## Crystals that contain antimony and their Fermi velocity and volume per atom

We calculated the Fermi velocity and volume per atom of 11 crystals that contain antimony with AM05. The runs were done in SIESTA 5.4.2. The table shows the results.

| crystal | structure | mean Fermi velocity (×10⁵ m/s) | volume per atom (Å³) |
|---|---|---|---|
| TiFeSb | half-Heusler | 1.81 | 16.98 |
| NiCuSb2 | P-3m1 | 7.25 | 18.05 |
| Ga2SbN | P3m1 | 5.50 | 19.20 |
| GaBSbAs | P3m1 | 8.18 | 19.92 |
| ScSb | rock salt | 6.91 | 24.67 |
| InAgSb2 | C2/m | 10.27 | 24.68 |
| GeSnSbCl | Amm2 | 6.31 | 25.12 |
| CuSbSe2 | P3m1 | 4.22 | 25.80 |
| SnPbSbCl | Amm2 | 7.05 | 30.04 |
| SbTe3 | R3m | 7.74 | 30.76 |
| LaSb | rock salt | 5.38 | 33.80 |

The largest value of the volume per atom is 33.80 Å³, for LaSb. The smallest is 16.98 Å³, for TiFeSb. The Fermi velocity and the volume per atom show no clear relation in this table.